# Defect formation energy and maximum gap near the Fermi level for a set of hydrogen interstitials

We report the defect formation energy and maximum gap near the Fermi level of 13 hydrogen interstitials. The values were obtained from PBE calculations in VASP 6.6.1.

```
crystal    crystal structure                                                                    defect  defect formation energy (eV)  max. gap near the Fermi level (eV)
Ag2O                   Pn-3m                                          H interstitial, cell of 25 atoms                        −0.073                               0.313
LiNbO2              P6_3/mmc  H interstitial, +1% biaxial strain in the (0001) plane, cell of 33 atoms                         2.345                               0.834
GaP                     R-3m                                          H interstitial, cell of 29 atoms                         1.274                               0.955
NaLiCr2O4                P-1                                          H interstitial, cell of 33 atoms                         2.333                               1.104
TaNbO5                    Pm                                          H interstitial, cell of 29 atoms                         2.407                               1.594
SiC                   P6_3mc                                          H interstitial, cell of 49 atoms                         3.000                               1.624
HfGe2SnO8                I-4                                          H interstitial, cell of 25 atoms                         1.459                               2.012
Al2O3                   C2/m                                          H interstitial, cell of 61 atoms                         3.100                               2.310
LuVO4                 I4_1/a                                          H interstitial, cell of 25 atoms                         0.782                               2.318
SrO                rock salt                                          H interstitial, cell of 33 atoms                         2.318                               2.575
GeO2                P4_12_12                                          H interstitial, cell of 25 atoms                         1.267                               2.758
YNbO4                   P2/c                                          H interstitial, cell of 25 atoms                         1.715                               3.221
LaAlO3                  Imma                                          H interstitial, cell of 41 atoms                         3.474                               3.690
```

The data give no clear sign that the defect formation energy depends on the maximum gap near the Fermi level. The defect formation energy is highest for the H interstitial in LaAlO3 and lowest for the H interstitial in Ag2O. With maximum gap near the Fermi level values of 2.310 eV and 2.318 eV, the H interstitial in Al2O3 and the H interstitial in LuVO4 are close in maximum gap near the Fermi level. Their defect formation energy values, 3.100 eV and 0.782 eV, are clearly apart.

All defects are neutral. Their energies refer to atoms exchanged with the pure elements.